The table lists the minimum direct gap, volume per atom and density of 8 crystals of three elements, all calculated with PBE+D3 in VASP.

```
crystal         structure  minimum direct gap (eV)  volume per atom (Å³)  density (g/cm³)
CsPbCl3  cubic perovskite                     2.08                  36.5            4.066
CsCaCl3  cubic perovskite                     5.63                  32.0            2.901
AlInP2              P-4m2                     1.69                  23.0            3.679
BaSnO2               P4mm                     1.26                  18.7            6.378
CuAgO                Cmme                     0.25                  15.5            6.674
BaSnO3   cubic perovskite                     1.11                  14.4            7.025
MgSiN2                R3m                     1.56                  10.9            3.074
GaAlN2             P4/mmm                     2.19                   9.0            5.782
```

Taken over the whole table, a smaller minimum direct gap is mostly found together with a higher density. With a density of 5.782 g/cm³, GaAlN2 exceeds MgSiN2 (3.074 g/cm³) in this respect, yet the minimum direct gap of GaAlN2, 2.19 eV, is larger than that of MgSiN2, 1.56 eV.